Defect formation energy, maximum shift of a host atom and outward shift of the neighbours across a set of selenium vacancies in crystals that contain sulfur

The table gives calculated values of the defect formation energy, maximum shift of a host atom and outward shift of the neighbours for 16 selenium vacancies in crystals that contain sulfur. The calculations were done in UPET with PET-OMAD-S.

| crystal | crystal structure | defect | defect formation energy (eV) | max. shift of a host atom (Å) | mean outward shift of neighbours (Å) |
|---|---|---|---|---|---|
| CdHgSeS | R3m | Se vacancy, cell of 27 atoms | 1.41 | 0.7 | −0.38 |
| Sn4Se3S5 | R3m | Se vacancy, cell of 23 atoms | 1.44 | 0.5 | 0.08 |
| Cd4Se3S | Pm-3m | Se vacancy, cell of 31 atoms | 1.85 | 0.3 | 0.06 |
| PdSeS | P2_1/c | Se vacancy, cell of 23 atoms | 1.86 | 0.5 | −0.18 |
| CdPbSeS | R3m | Se vacancy, cell of 27 atoms | 2.10 | 0.3 | −0.08 |
| Pb3Se2S | Immm | Se vacancy, cell of 29 atoms | 2.20 | 0.2 | −0.12 |
| Pb2SeS | R-3m | Se vacancy, cell of 27 atoms | 2.24 | 0.1 | −0.14 |
| Pb4TeSeS2 | C2/m | Se vacancy, cell of 31 atoms | 2.25 | 0.3 | −0.03 |
| Ga2Cu2Se3S | C2 | Se vacancy (site 1 of 2), cell of 31 atoms | 2.38 | 0.6 | 0.02 |
| Cd2SeS | P3m1 | Se vacancy, cell of 35 atoms | 2.43 | 0.7 | −0.29 |
| ZnCd5Se3S3 | P3m1 | Se vacancy (site 2 of 3), cell of 47 atoms | 2.51 | 0.9 | −0.47 |
| Cd3SeS2 | P3m1 | Se vacancy (site 1 of 2), cell of 35 atoms | 2.57 | 0.6 | −0.36 |
| Cd4SeS3 | P-43m | Se vacancy, cell of 31 atoms | 2.66 | 0.6 | −0.38 |
| Zn2SeS | P3m1 | Se vacancy (site 2 of 3), cell of 35 atoms | 3.42 | 0.5 | −0.34 |
| Zn6Se5S | P3m1 | Se vacancy (site 5 of 5), cell of 35 atoms | 3.44 | 0.7 | −0.32 |
| Mg2Zn2SeS3 | P3m1 | Se vacancy, cell of 31 atoms | 3.55 | 0.6 | −0.23 |

Looking at the outward shift of the neighbours, the two ends of the range are the Se vacancy in Sn4Se3S5 with 0.08 Å and the Se vacancy in ZnCd5Se3S3 with −0.47 Å. Crystals with a larger maximum shift of a host atom mostly have a smaller outward shift of the neighbours, although this is a tendency and not a strict rule. The Se vacancy in Sn4Se3S5 and the Se vacancy in Pb2SeS go against this tendency. The Se vacancy in Sn4Se3S5 has the larger maximum shift of a host atom of the two (0.5 Å against 0.1 Å), but its outward shift of the neighbours (0.08 Å) is larger than that of the Se vacancy in Pb2SeS (−0.14 Å). Another case that does not fit is the comparison of the Se vacancy in Ga2Cu2Se3S with the Se vacancy in PdSeS. Here the Se vacancy in Ga2Cu2Se3S reaches a larger maximum shift of a host atom of 0.6 Å, compared with 0.5 Å for the Se vacancy in PdSeS, and yet its outward shift of the neighbours of 0.02 Å is larger than the −0.18 Å of the Se vacancy in PdSeS. For the crystals that contain zinc, 4 in total, the mean outward shift of the neighbours is −0.34 Å. For the rest it is −0.15 Å. The energies of the defects are for the neutral case, where atoms are exchanged with the pure elements.